A computational survey of Young's modulus, mean nearest-neighbour distance and maximum zone-centre phonon frequency without LO shift in crystals that contain arsenic

For 20 crystals that contain arsenic, the Young's modulus, mean nearest-neighbour distance and maximum zone-centre phonon frequency without LO shift were determined by calculation. The method was SevenNet-l3i5 and the code was SevenNet 0.13.0.

```
crystal       structure  Young's modulus (GPa)  mean nearest-neighbour distance (Å)  max. phonon at Γ, no LO shift (cm⁻¹)
Al3AsPN            P3m1                     74                                2.161                                 723.5
BaMnCoAs2         I-4m2                     61                                2.579                                 231.1
Ga2InAs2N          P3m1                     34                                2.259                                 474.9
Ga7As5N2            R3m                     63                                2.252                                 465.7
Al3In2As3P2         R3m                     81                                2.478                                 419.5
CsSrFe4As4         C2/m                     66                                2.526                                 279.5
Au2AsPO8             C2                     35                                1.708                                 952.2
Cu5As               R32                     68                                2.594                                 220.8
VCuAsO6              Cc                     63                                1.743                                 891.9
Al3As3N8             Pm                    187                                1.816                                 940.2
RbSrFe4As4         C2/m                     66                                2.518                                 276.7
Mn3FeAs4             Pm                    128                                2.355                                 257.1
GaNi5As          P4/mmm                    133                                2.396                                 274.4
GaInAsN      I2_12_12_1                     69                                2.182                                 399.6
In2SbAs           P-4m2                     43                                2.762                                 189.1
Al5GaAs5P          P3m1                     59                                2.617                                 316.6
RbKFe4As4          Cmmm                     57                                2.570                                 276.3
CaPd2AsP           P4mm                     61                                2.531                                 328.8
AlBAs2              R3m                     86                                2.223                                 578.6
LaAs3O9          C222_1                     52                                1.755                                 926.1
```

A larger mean nearest-neighbour distance is, for the most part, accompanied by a lower maximum zone-centre phonon frequency without LO shift. One exception is Al5GaAs5P relative to Mn3FeAs4. The mean nearest-neighbour distance is 2.617 Å for Al5GaAs5P and 2.355 Å for Mn3FeAs4, but the maximum zone-centre phonon frequency without LO shift of Al5GaAs5P, 316.6 cm⁻¹, is higher than the 257.1 cm⁻¹ of Mn3FeAs4. Al3AsPN and GaInAsN have nearly the same mean nearest-neighbour distance (2.161 Å and 2.182 Å) but clearly different values of the maximum zone-centre phonon frequency without LO shift (723.5 cm⁻¹ and 399.6 cm⁻¹). Across the table, the maximum zone-centre phonon frequency without LO shift spans from 189.1 cm⁻¹ in In2SbAs up to 952.2 cm⁻¹ in Au2AsPO8. The 3 crystals that contain oxygen have a mean maximum zone-centre phonon frequency without LO shift of 923.4 cm⁻¹, compared with 391.3 cm⁻¹ for the remainder.